# Transverse speed of sound, minimum optical phonon frequency and Poisson's ratio of crystals of space group R-3m that contain nitrogen

Below you'll find the transverse speed of sound, minimum optical phonon frequency and Poisson's ratio of 12 crystals of space group R-3m that contain nitrogen. Everything was calculated in UPET 0.3.1 at the PET-OMat-S level.

```
crystal,transverse speed of sound (km/s),min. optical phonon at Γ (cm⁻¹),Poisson's ratio
RbNbN2,3.7,-260.29,0.233
Sc5Ga2N7,5.0,-147.52,0.235
In2TeN,1.6,54.68,0.379
HfNb6N7,3.3,64.23,0.342
Hf5CN4,3.3,74.32,0.252
ZrNb4N5,3.3,86.45,0.353
In2SeN,2.3,86.65,0.310
TiNb3N4,3.6,90.31,0.341
In2SN,2.5,92.39,0.295
ZrMoN2,3.0,97.51,0.381
HfSi5N8,5.9,110.00,0.191
Zr2PN,4.1,147.59,0.255
```

The range of minimum optical phonon frequency runs from -260.29 cm⁻¹ for RbNbN2 up to 147.59 cm⁻¹ for Zr2PN. If you try to line up minimum optical phonon frequency against transverse speed of sound here, no pattern really shows up. Minimum optical phonon frequency decreases step by step as one element moves down its group: In2SN 92.39 cm⁻¹, In2SeN 86.65 cm⁻¹, In2TeN 54.68 cm⁻¹. The convention in the table is simple: imaginary frequencies are shown as negative values. One of those is enough to say the structure isn't stable in this arrangement.